We calculated the transverse speed of sound, formation energy and shear modulus of 9 crystals of three elements. The method was SevenNet-0. The program was SevenNet 0.13.0. The results are collected in the table below.

| crystal | structure | transverse speed of sound (km/s) | formation energy (eV/atom) | shear modulus (GPa) |
|---|---|---|---|---|
| ZrAlC2 | R-3m | 4.57 | −0.156 | 107.11 |
| Ga2FeCo | Pmc2_1 | 1.89 | −0.166 | 29.79 |
| AlIn3P4 | P-43m | 2.63 | −0.319 | 28.48 |
| Sn2SeS | R-3m | 1.87 | −0.424 | 19.18 |
| Pb2SeS | P-3m1 | 1.65 | −0.557 | 20.77 |
| TiMoN2 | Pmm2 | 4.10 | −1.012 | 119.85 |
| ThGeTe | I4/mmm | 1.79 | −1.025 | 28.00 |
| Sr3PbO4 | Pm-3m | 2.48 | −2.318 | 38.23 |
| Al2GaF9 | P-3m1 | 4.42 | −3.187 | 62.91 |

Which crystal has the highest transverse speed of sound? The answer is ZrAlC2, with 4.57 km/s. The lowest transverse speed of sound is found for Pb2SeS, with 1.65 km/s. A pattern appears when we sort by shear modulus. As the shear modulus becomes higher, the transverse speed of sound mostly becomes higher. Some crystals may break the pattern. Here is one exception. The shear modulus of Ga2FeCo is 29.79 GPa, and that of AlIn3P4 is 28.48 GPa. So Ga2FeCo has the higher shear modulus. But the transverse speed of sound of Ga2FeCo is lower: 1.89 km/s, compared with 2.63 km/s for AlIn3P4. Some crystals contain aluminium. There are 3 of them. On average, their transverse speed of sound is 3.87 km/s. For the others, the average is 2.30 km/s.